For 15 copper-doped crystals that contain oxygen, the substitution energy, maximum gap near the Fermi level and maximum atomic spin moment were calculated with PBE in Quantum ESPRESSO, and the results are collected in the following table.

| crystal | crystal structure | defect | substitution energy (eV) | max. gap near the Fermi level (eV) | max. spin moment of an atom (μB) |
|---|---|---|---|---|---|
| MgZnCdO3 | Imm2 | Cu-doped, cell of 30 atoms | 1.6 | 0.242 | 0.569 |
| AlInCdO4 | Imma | Cu-doped, cell of 28 atoms | 1.9 | 0.627 | 0.574 |
| MgZnO2 | P3m1 | Cu-doped, cell of 36 atoms | 2.6 | 1.006 | 0.582 |
| Mg2ZnO3 | C2/c | Cu-doped, cell of 36 atoms | 2.1 | 1.343 | 0.589 |
| MgZn2O3 | P3m1 | Cu-doped, cell of 36 atoms | 5.0 | 0.640 | 0.592 |
| MgGa2O4 | spinel | Cu-doped, cell of 28 atoms | 5.1 | 1.748 | 0.596 |
| Na2ZnGeO4 | C2/m | Cu-doped, cell of 32 atoms | 1.9 | 0.660 | 0.600 |
| Zn2Al3GaO8 | R-3m | Cu-doped, cell of 28 atoms | 2.6 | 2.306 | 0.608 |
| Mg3ZnO4 | C2/m | Cu-doped, cell of 32 atoms | 2.2 | 1.879 | 0.609 |
| Zn2SiO4 | I-42d | Cu-doped, cell of 28 atoms | 2.5 | 1.571 | 0.617 |
| Mg4SiGeO8 | Ima2 | Cu-doped, cell of 28 atoms | 5.0 | 1.772 | 0.624 |
| MgCdSn2O6 | R3 | Cu-doped, cell of 40 atoms | 5.3 | 0.556 | 0.628 |
| MgHfSi2O7 | C2 | Cu-doped, cell of 44 atoms | 5.3 | 3.463 | 0.644 |
| HfO2 | P4_2/nmc | Cu-doped, cell of 24 atoms | 11.8 | 3.787 | 0.960 |
| ZrHf2TiO8 | I-4 | Cu-doped, cell of 48 atoms | 10.2 | 2.560 | 0.982 |

Among the crystals listed, Cu-doped HfO2 has the largest maximum gap near the Fermi level, at 3.787 eV, whereas the smallest maximum gap near the Fermi level, 0.242 eV, belongs to Cu-doped MgZnCdO3. Crystals with a larger maximum atomic spin moment tend to have a larger maximum gap near the Fermi level as well. Comparison of Cu-doped MgCdSn2O6 with Cu-doped MgGa2O4 shows a departure from this pattern. The maximum atomic spin moment of Cu-doped MgCdSn2O6 is larger (0.628 μB compared with 0.596 μB), whereas its maximum gap near the Fermi level is smaller (0.556 eV compared with 1.748 eV). The 3 crystals that contain hafnium have a mean maximum gap near the Fermi level of 3.270 eV, while the mean for the remaining crystals is 1.196 eV. Energies are given for neutral defects. The pure elements serve as the reservoirs with which atoms are exchanged.